### Results for crystals of space group P3m1 that contain fluorine: effective electron mass and lattice parameter a

For each of 8 crystals of space group P3m1 that contain fluorine, the table gives the effective electron mass and lattice parameter a as calculated with PBEsol in Quantum ESPRESSO.

```
crystal   electron mass (mₑ)  a (Å)
CsRbZrF6                3.18   6.25
CsRbHfF6                0.52   6.23
CsHfTlF6                0.97   6.23
CsRbSnF6                0.65   6.18
CsKHfF6                 0.54   6.18
CsKSnF6                 0.66   6.13
CsKGeF6                 0.63   5.87
BaSrPbF6                0.70   4.21
```

Of the crystals in the table, CsRbZrF6 has the largest effective electron mass, at 3.18 mₑ, and CsRbHfF6 has the smallest effective electron mass, at 0.52 mₑ. In this table, the lattice parameter a and the effective electron mass show no clear relation. A pair with almost equal lattice parameter a is CsRbZrF6 and CsRbHfF6, at 6.25 Å and 6.23 Å. Their effective electron mass differs clearly, at 3.18 mₑ and 0.52 mₑ.